For 10 crystals of four elements I computed the net spin moments per atom with LAK in VASP, and the results are collected in the table below. The geometries used here come from an earlier relaxation with r2SCAN. The mean atomic mass is included for reference and follows from the formula, not from any calculation.

```
crystal,mean atomic mass (u),net moment per atom (μB)
Sr2NbRuO6 (P4/mmm),46.5,0.12
HfVMo2O8 (P-4m2),45.8,0.15
RbV2SbO6 (I-42m),40.5,0.20
NiWPb2O6 (Fm-3m),75.3,0.20
Sr2TiRuO6 (P4/mmm),42.0,0.20
Nb2VSnO8 (Imm2),40.3,0.24
Sr3HfMn2O9 (P4/mmm),46.3,0.41
Ba2NbFeO6 (P4/mmm),51.9,0.49
FeRuBi2O6 (C2/m),67.1,0.60
MgZnFe2F10 (C2),28.0,0.71
```

There is no obvious connection between the net spin moment per atom and the mean atomic mass across these crystals. MgZnFe2F10 has the largest net spin moment per atom in the table at 0.71 μB, while Sr2NbRuO6 has the smallest at 0.12 μB.